Calculated volume per atom and formation energy of crystals that contain nitrogen

Collected here are the volume per atom and formation energy of 17 crystals that contain nitrogen, as obtained from PET-MAD-S 1.6 calculations in UPET.

```
crystal            volume per atom (Å³)  formation energy (eV/atom)
Y3Sc4N7 (R3m)                    12.731                     -2.0715
Hf2CN (P-3m1)                    12.027                     -1.4243
HfTaCN (P4/mmm)                  11.382                     -1.2647
YAl3N4 (Pm-3m)                   10.328                     -1.1455
Ta3CN2 (Amm2)                    11.659                     -1.0022
Al2GaInN4 (P-4m2)                11.816                     -0.9739
Ga3AlN4 (P3m1)                   11.137                     -0.9165
ScAlGaInN4 (Imma)                10.324                     -0.8847
NbMoN2 (P-31m)                   10.422                     -0.8576
Al2InN3 (P-3m1)                   9.672                     -0.8380
ZrW2N3 (Cmc2_1)                  10.782                     -0.7148
ScAl2In3N6 (C2/m)                10.902                     -0.7143
CsTiCuN2 (P-4m2)                 17.849                     -0.6654
TaMoCN (P-6m2)                   10.797                     -0.5660
AlIn3P2N2 (Ima2)                 18.901                     -0.2928
GaIn2SbN2 (P3m1)                 19.044                     -0.1158
In5B3N8 (Cmm2)                   11.269                     -0.0471
```

Within this set, the formation energy and the volume per atom do not follow each other in any clear way. A mean formation energy of -0.5524 eV/atom is found for the 7 crystals that contain indium, compared with -1.0629 eV/atom for the others. At one end of the range lies In5B3N8, with a formation energy of -0.0471 eV/atom. At the other lies Y3Sc4N7, with -2.0715 eV/atom.